The outward shift of the neighbours and maximum shift of a host atom of point defects in crystals that contain tungsten

The outward shift of the neighbours and maximum shift of a host atom of 16 point defects in crystals that contain tungsten are given in the table below. None of these values is measured: each was calculated with PET-OMat-S+D3(BJ) in UPET 0.3.1.

\begin{tabular}{lrrrr}
\hline
crystal & crystal structure & defect & mean outward shift of neighbours (Å) & max. shift of a host atom (Å) \\
\hline
WMo3Se5S3 & P3m1 & S vacancy (site 3 of 3), cell of 35 atoms & 0.023 & 0.132 \\
WMo3Se2S6 & P3m1 & S vacancy (site 3 of 6), cell of 35 atoms & -0.016 & 0.049 \\
W2Mo3Se7S3 & Cm & W vacancy (next to 2 S and 4 Se), cell of 29 atoms & -0.025 & 0.257 \\
CrWSe2S2 & P3m1 & W-on-Cr antisite, cell of 24 atoms & 0.081 & 0.093 \\
W4SeS7 & P3m1 & S vacancy (site 5 of 7), cell of 47 atoms & -0.028 & 0.042 \\
WMo3Se6S2 & Cm & Mo vacancy (site 1 of 3), cell of 23 atoms & -0.030 & 0.362 \\
WMoO4 & P-6m2 & W vacancy, +2\% biaxial strain in the (0001) plane, cell of 23 atoms & 0.058 & 0.112 \\
WMoTeSe3 & P3m1 & Se vacancy (site 2 of 6), cell of 35 atoms & 0.024 & 0.103 \\
WMo3Se3S5 & P3m1 & S-on-Se antisite (site 2 of 3), cell of 36 atoms & -0.031 & 0.031 \\
WSe2 & P6\_3/mmc & W vacancy, +0.8\% biaxial strain in the (0001) plane, cell of 23 atoms & -0.036 & 0.062 \\
W4TeSe7 & P3m1 & Se vacancy (site 7 of 7), cell of 35 atoms & -0.167 & 0.177 \\
W4TeS7 & P3m1 & S vacancy (site 3 of 7), cell of 35 atoms & -0.011 & 0.051 \\
WMo2S6 & Cm & Mo vacancy (site 2 of 2), cell of 26 atoms & -0.011 & 0.044 \\
W2SeS3 & P3m1 & W vacancy (next to 3 S and 3 Se), cell of 23 atoms & -0.037 & 0.174 \\
W2Se3S & C2/m & Se-on-S antisite, cell of 24 atoms & 0.026 & 0.042 \\
WMoSeS3 & P3m1 & S-on-Mo antisite, cell of 24 atoms & 0.073 & 0.109 \\
\hline
\end{tabular}

The outward shift of the neighbours and the maximum shift of a host atom do not appear to be related in any obvious way here.